**A look at volume per atom and density in crystals that contain titanium**

Here are 9 crystals that contain titanium, with their volume per atom and density as calculated with SCAN using VASP 6.6.1.

| crystal | structure | volume per atom (Å³) | density (g/cm³) |
|---|---|---|---|
| TiAl | R-3m | 16.59 | 3.75 |
| TiCo | CsCl type | 13.25 | 6.69 |
| Ti4SeC | I-4m2 | 16.50 | 4.74 |
| BaTiS3 | R3m | 22.71 | 4.11 |
| TiRe2Mo | Heusler | 14.84 | 14.44 |
| MgTi4InC2 | P-6m2 | 15.14 | 4.86 |
| TiAl6Mo | Cmmm | 15.08 | 4.21 |
| Ti2PtIrSi4 | Pm | 13.99 | 8.84 |
| TiTaAl6 | Cmmm | 15.55 | 5.22 |

- By and large, the larger the volume per atom, the lower the density.
- Not every pair fits. With a volume per atom of 14.84 Å³, TiRe2Mo is ahead of TiCo at 13.25 Å³, but its density of 14.44 g/cm³ is higher than the 6.69 g/cm³ of TiCo.
- Heavier atoms explain it. The mean atomic mass of TiRe2Mo is 129.1 u, while that of TiCo is 53.4 u, so TiRe2Mo ends up denser even with its larger volume per atom.
- BaTiS3 tops the list for volume per atom with 22.71 Å³, while TiCo comes last with 13.25 Å³.
- Take TiRe2Mo and TiAl6Mo. Their volumes per atom almost coincide at 14.84 Å³ and 15.08 Å³, but their densities, 14.44 g/cm³ and 4.21 g/cm³, are clearly apart.